Calculations with PBEsol in GPAW 26.7.0 supplied the mean nearest-neighbour distance, density and minimum direct gap shown for the 10 crystals of space group I-42m in this table.

```
crystal	mean nearest-neighbour distance (Å)	density (g/cm³)	minimum direct gap (eV)
LuYAl2O6	1.9570	6.909	3.8
ZrHf2TiO8	1.9794	7.995	3.5
K3NbO8	1.8240	3.152	2.9
Li2CdSiS4	2.2557	2.892	2.8
Na2CdSiS4	2.3335	2.734	2.4
Mg4Te3Se	2.6633	3.699	2.2
K2CdSiS4	2.4126	2.639	2.2
MgAl2Se4	2.4383	3.779	2.1
Zr3HfS8	2.5052	4.891	1.0
ZrHf2TiS8	2.4251	5.290	0.7
```

On the whole, the mean nearest-neighbour distance runs against the minimum direct gap. Where the minimum direct gap is larger, the mean nearest-neighbour distance is usually smaller. Among the crystals that break the pattern are Mg4Te3Se and ZrHf2TiS8, where a larger minimum direct gap for Mg4Te3Se (2.2 eV against 0.7 eV) goes with a larger mean nearest-neighbour distance (2.6633 Å against 2.4251 Å). The largest minimum direct gap in the set belongs to LuYAl2O6 (3.8 eV), and the smallest belongs to ZrHf2TiS8 (0.7 eV). For Li2CdSiS4 2.8 eV, Na2CdSiS4 2.4 eV, K2CdSiS4 2.2 eV, the minimum direct gap drops at every step as the changing element moves further down its group.